**Defect formation energy and outward shift of the neighbours of aluminium vacancies in crystals that contain nickel**

PBEsol calculations performed in the unnamed code provide the defect formation energy and outward shift of the neighbours of the 13 aluminium vacancies in crystals that contain nickel collected here.

| crystal | crystal structure | defect | defect formation energy (eV) | mean outward shift of neighbours (Å) |
|---|---|---|---|---|
| AlTlNi6N2 | P4/mmm | Al vacancy, cell of 39 atoms | 2.019 | 0.096 |
| AlNi | CsCl type | Al vacancy, cell of 31 atoms | 1.373 | −0.012 |
| Al5NiCu | R3m | Al vacancy (site 3 of 5), cell of 27 atoms | 0.898 | −0.021 |
| Al4NiPt3 | R3 | Al vacancy (next to 6 Al, 2 Ni and 5 Pt), −0.5% biaxial strain in the (0001) plane, cell of 31 atoms | 3.189 | −0.024 |
| Al10Ni3Rh2 | P4/mmm | Al vacancy (next to 6 Al and 4 Ni), cell of 29 atoms | 1.496 | −0.025 |
| Al6Co3NiRu2 | Pmmm | Al vacancy (next to 6 Al, 4 Co, 2 Ni and 2 Ru), cell of 23 atoms | 3.780 | −0.029 |
| Nb2Al3Ni | P6_3/mmc | Al vacancy, cell of 35 atoms | 3.142 | −0.035 |
| Al2Ni3Cu3 | P-4m2 | Al vacancy, cell of 31 atoms | 3.042 | −0.040 |
| Al5Ni3 | C2/m | Al vacancy (next to 7 Al and 5 Ni), cell of 31 atoms | 1.316 | −0.043 |
| Al6CoNiCu2 | P3m1 | Al vacancy (next to 3 Cu and 3 Ni), cell of 29 atoms | 2.346 | −0.070 |
| Al6CoNiRu4 | Cmmm | Al vacancy (8-fold site), cell of 35 atoms | 4.285 | −0.074 |
| MnAl2Ni | P4/mmm | Al vacancy, cell of 31 atoms | 2.933 | −0.081 |
| Al3Ni | Cmmm | Al vacancy (next to 8 Al and 4 Ni), cell of 47 atoms | 0.382 | −0.152 |

Among these crystals, the Al vacancy in AlTlNi6N2 has the largest outward shift of the neighbours (0.096 Å) and the Al vacancy in Al3Ni the smallest outward shift of the neighbours (−0.152 Å). Outward shift of the neighbours and defect formation energy do not appear to be related in any clear way here. Only neutral defects are treated, and their energies assume that atoms are exchanged with the pure elements.